I calculated the band gap and volume per atom of 20 crystals that contain carbon with r2SCAN+D3(BJ), using the unnamed code, and the table lists the results.

| crystal | structure | band gap (eV) | volume per atom (Å³) |
|---|---|---|---|
| ZrSi4C5 | R3m | 0.94 | 11.4 |
| H8C16O3 | P2_12_12_1 | 3.09 | 9.9 |
| FeSn2C6N6 | P-3 | 3.81 | 15.7 |
| CuH12C4I2N20 | P4nc | 1.07 | 12.2 |
| H2Se6C7 | P-1 | 0.96 | 17.2 |
| Nb5CN4 | R-3m | 0.00 | 10.7 |
| H16Se2C11 | P-1 | 1.56 | 9.3 |
| H5SeC9ClO | P-1 | 1.29 | 11.3 |
| Sc4TeSeC2 | R3m | 0.70 | 22.1 |
| SiC | zinc blende | 1.71 | 10.2 |
| CO2 | P6_222 | 7.12 | 8.0 |
| H4SeCN2 | P-42_1m | 3.67 | 13.7 |
| Te2H16C11 | P-1 | 0.49 | 10.3 |
| Si4GeC5 | I-4m2 | 1.71 | 10.5 |
| H6C8O | P2_1 | 2.95 | 9.5 |
| H6C12S4N2Cl2O | P-1 | 0.00 | 12.7 |
| Ta2NbC3 | P-3m1 | 0.00 | 11.0 |
| AgCNO | Ama2 | 2.52 | 14.1 |
| CdCN2 | R-3m | 2.83 | 13.1 |
| H4CSN2 | P-42_1m | 4.01 | 12.3 |

Between volume per atom and band gap there is no evident link in these data. With volumes per atom of 12.2 Å³ and 12.3 Å³, CuH12C4I2N20 and H4CSN2 are almost alike in this respect. Their band gaps, 1.07 eV and 4.01 eV, are not.